**Crystals that contain indium and their band gaps**

I ran revPBE calculations in GPAW 26.7.0 for 11 crystals that contain indium. The table gives their band gaps. The geometries come from an earlier relaxation with r2SCAN. That is not the method behind the values here. The mean atomic mass column comes straight from the formula, not from any calculation.

| crystal | structure | mean atomic mass (u) | band gap (eV) |
|---|---|---|---|
| InAuSn3 | Cc | 133.58 | 0.00 |
| In3Ag3BiSb | Pm | 124.85 | 0.00 |
| In3Ag3PbSb | Pm | 124.63 | 0.00 |
| In3Ru | P4_2/mnm | 111.38 | 0.26 |
| AlIn2Sb3 | Imm2 | 103.65 | 0.28 |
| Ga4InSb5 | Cm | 100.25 | 0.00 |
| Al4InSb5 | Cm | 83.15 | 1.08 |
| AlIn2As3 | Imm2 | 80.23 | 0.43 |
| Al8In2Sb5P5 | Cm | 60.46 | 0.57 |
| AlIn2P3 | Imm2 | 58.26 | 1.44 |
| AlIn2N3 | Imm2 | 49.77 | 0.67 |

The series AlIn2N3 0.67 eV, AlIn2P3 1.44 eV, AlIn2As3 0.43 eV, AlIn2Sb3 0.28 eV changes only one element, down the periodic table. The band gap is not monotonic here. Mean atomic mass and band gap mostly move in opposite directions. Where the mean atomic mass is higher, the band gap is usually smaller.

Against this, In3Ru has a higher mean atomic mass than Ga4InSb5 (111.38 u against 100.25 u). Its band gap, 0.26 eV, is larger than that of Ga4InSb5, 0.00 eV. The 6 crystals that contain aluminium have a mean band gap of 0.74 eV. The others average 0.05 eV.